Crystals of four elements and their elastic constant C33, elastic constant C13 and minimum optical phonon frequency

Below are 12 crystals of four elements. We calculated their elastic constant C33, elastic constant C13 and minimum optical phonon frequency with PET-OMat-S, using UPET 0.3.1.

| crystal | structure | C33 (GPa) | C13 (GPa) | min. optical phonon at Γ (cm⁻¹) |
|---|---|---|---|---|
| ScFe2BiO6 | R3 | 177.7 | 81 | 120.8 |
| Hf2Ti3C2N3 | R3m | 456.9 | 143 | 103.2 |
| Ba2FeNiO6 | P4/mmm | 147.9 | 69 | 95.5 |
| CoPtRuSi6 | I4mm | 199.3 | 144 | 87.0 |
| AlGaAsP3 | P3m1 | 89.7 | 32 | 55.7 |
| K3NaCuCl6 | R-3m | 26.1 | 7 | 54.6 |
| Li4InAgSi2 | R-3m | 104.2 | 16 | 47.7 |
| AlGa2In3As6 | P3m1 | 111.9 | 25 | 30.0 |
| Zn4Cd4SeS7 | P3m1 | 109.5 | 38 | 23.8 |
| Si4Ge5Pb2C | P3m1 | 77.8 | 55 | 14.8 |
| KSbN2O8 | R-3 | 41.4 | 22 | −41.2 |
| SrCaMg2H8 | P-3m1 | 54.5 | 17 | −424.8 |

The minimum optical phonon frequency is highest for ScFe2BiO6 (120.8 cm⁻¹) and lowest for SrCaMg2H8 (−424.8 cm⁻¹). Compare the elastic constant C33 and minimum optical phonon frequency columns. Mostly, where the elastic constant C33 is higher, the minimum optical phonon frequency is higher too. Compare AlGa2In3As6 (elastic constant C33 111.9 GPa, minimum optical phonon frequency 30.0 cm⁻¹) with AlGaAsP3 (elastic constant C33 89.7 GPa, minimum optical phonon frequency 55.7 cm⁻¹). AlGa2In3As6 has the higher elastic constant C33, yet the lower minimum optical phonon frequency.

Negative entries in the phonon table are imaginary frequencies. If one appears, the structure is not stable as given.